PBEsol calculations in VASP 6.6.1 supply the refractive index and volume per atom for the 7 crystals of three elements of this table.

\begin{tabular}{lrr}
\hline
crystal & long-wavelength refractive index & volume per atom (Å³) \\
\hline
LiNbO3 (C2/c) & 2.077 & 11.908 \\
ScAlN2 (R-3m) & 2.847 & 9.757 \\
Rb2TeCl6 (Fm-3m) & 1.853 & 29.479 \\
K2TiCl6 (Fm-3m) & 1.889 & 25.468 \\
K2NaCl3 (P-3m1) & 1.567 & 27.422 \\
Zn3BeS4 (P-43m) & 2.426 & 17.869 \\
KLi3Br4 (Pm-3m) & 1.782 & 25.015 \\
\hline
\end{tabular}

At 29.479 Å³, the volume per atom of Rb2TeCl6 is the largest in the table. That of ScAlN2, at 9.757 Å³, is the smallest. In most cases, a crystal with a higher refractive index has a smaller volume per atom. Compared with K2NaCl3, Rb2TeCl6 has the higher refractive index (1.853 against 1.567) and still the larger volume per atom (29.479 Å³ against 27.422 Å³).